**The effective electron mass and minimum direct gap of crystals that contain aluminium**

For 10 crystals that contain aluminium we tabulate the effective electron mass and minimum direct gap. These are computed results, obtained with PBEsol using FLEUR. We take the structures as relaxed with PBE, a separate method from the one behind the tabulated values.

| crystal | electron mass (mₑ) | minimum direct gap (eV) |
|---|---|---|
| Al4SbP3 (Amm2) | 0.30 | 0.452 |
| ScAl2InN4 (P3m1) | 0.26 | 1.574 |
| YAlO3 (R32) | 0.46 | 4.141 |
| LuYAl2O6 (P-3m1) | 0.38 | 3.738 |
| AlAgSeS (I2_12_12_1) | 0.16 | 1.370 |
| Sc6AlInN8 (Pmmm) | 0.25 | 0.463 |
| AlB3N4 (P3m1) | 0.70 | 4.811 |
| AlN (wurtzite) | 0.29 | 3.977 |
| LuScAl2O6 (P-3m1) | 0.40 | 3.992 |
| AlAs (zinc blende) | 0.32 | 1.669 |

For the effective electron mass, the extremes are AlB3N4 (0.70 mₑ) and AlAgSeS (0.16 mₑ), the former being the largest and the latter the smallest. The minimum direct gap and the effective electron mass tend to rise together: a larger minimum direct gap mostly goes with a larger effective electron mass. Compare ScAl2InN4 with Al4SbP3. The minimum direct gap is 1.574 eV for ScAl2InN4 and 0.452 eV for Al4SbP3, so ScAl2InN4 has the larger minimum direct gap, but its effective electron mass is smaller: 0.26 mₑ against 0.30 mₑ.